Listed are 16 tellurium-doped crystals with their substitution energy and distance to the site's neighbours, as calculated by PBEsol in VASP 6.6.1.

| crystal | crystal structure | defect | substitution energy (eV) | mean distance to neighbours (Å) |
|---|---|---|---|---|
| CsRbCl2 | P4/mmm | Te-doped, cell of 32 atoms | 3.69 | 3.6190 |
| Ca6As2Br3Cl3 | P-4m2 | Te-doped, cell of 28 atoms | 2.79 | 3.0075 |
| Cs2AgBiBr6 | Fm-3m | Te-doped, cell of 30 atoms | 2.43 | 2.8081 |
| BeSe | zinc blende | Te-doped, cell of 54 atoms | 1.20 | 2.3606 |
| CaSe | rock salt | Te-doped, cell of 32 atoms | 0.99 | 3.0367 |
| AlBSb2 | P3m1 | Te-doped, cell of 36 atoms | 0.81 | 2.5744 |
| AlCuSe2 | I-42d | Te-doped, cell of 32 atoms | 0.79 | 2.5535 |
| ZnCdSe2 | P3m1 | Te-doped, cell of 32 atoms | 0.70 | 2.6886 |
| MgHgSe2 | P6_3mc | Te-doped, cell of 32 atoms | 0.68 | 2.7481 |
| InAlSb2 | P-4m2 | Te-doped, cell of 32 atoms | 0.32 | 2.8480 |
| Bi2Se | I4_1/amd | Te-doped, cell of 24 atoms | 0.25 | 3.0990 |
| NaSrAs | P-62m | Te-doped, cell of 27 atoms | 0.24 | 3.1886 |
| MgAgSb | I-4m2 | Te-doped, +1.2% biaxial strain in the (001) plane, cell of 24 atoms | 0.13 | 2.8686 |
| CaCuSb | P6_3/mmc | Te-doped, cell of 24 atoms | 0.07 | 2.5949 |
| CaMg2Bi2 | P-3m1 | Te-doped, cell of 30 atoms | −0.26 | 3.1238 |
| Na9Sb2P | Immm | Te-doped, cell of 24 atoms | −0.36 | 3.4922 |

For the crystals listed, the distance to the site's neighbours shows no clear dependence on the substitution energy. Averaged over the 3 crystals that contain aluminium, the distance to the site's neighbours is 2.6586 Å. For the remaining crystals the average is 2.9720 Å.